The following table contains calculated values of minimum optical phonon frequency, density and mean nearest-neighbour distance for 14 crystals that contain titanium. The calculations were carried out in the unnamed plane-wave code with PBEsol. Unlike the other values, the mean atomic mass is not a calculated result. It is taken from the formula.

```
crystal      structure  min. optical phonon at Γ (cm⁻¹)  density (g/cm³)  mean atomic mass (u)  mean nearest-neighbour distance (Å)
TiIr7            Fm-3m                              104            20.58                   174                               2.7087
Ti12TlSnPb2      P-6m2                               66             7.69                    82                               2.8804
HfTiAsC           P3m1                              121             9.04                    78                               2.3145
TiTaAl5W        P4/mmm                              119             7.27                    68                               2.7538
SrHfTiPbO6        Pmm2                               21             7.79                    62                               2.0547
Ba2HfTiO6         Pmm2                             -221             7.30                    60                               2.1301
Ti3Cu2          I4/mmm                              153             6.26                    54                               2.6030
ZrHfTi2N4         Pmmm                              119             8.26                    53                               2.1851
BaTiS4            C2/c                               51             3.24                    52                               2.3188
Ti3NbSi3Ge          Pm                               54             5.50                    49                               2.5771
ZrTiSi2         Pmn2_1                              160             5.10                    49                               2.5242
TiMoC2           P-6m2                              287             5.97                    42                               2.0604
Ti6Al5Ga          C2/m                               99             4.35                    41                               2.7871
Ti5C2N3          P-6m2                               26             5.12                    31                               2.1448
```

The lowest minimum optical phonon frequency in this set, -221 cm⁻¹, belongs to Ba2HfTiO6, and the highest minimum optical phonon frequency, 287 cm⁻¹, belongs to TiMoC2. No clear relation between minimum optical phonon frequency and mean nearest-neighbour distance can be seen in this table. The 4 crystals that contain hafnium have a mean minimum optical phonon frequency of 10 cm⁻¹. For the others, a mean of 112 cm⁻¹ is found.

By convention, imaginary phonon frequencies are listed here as negative numbers. If one of them appears, it is concluded that the structure is not stable in the form given.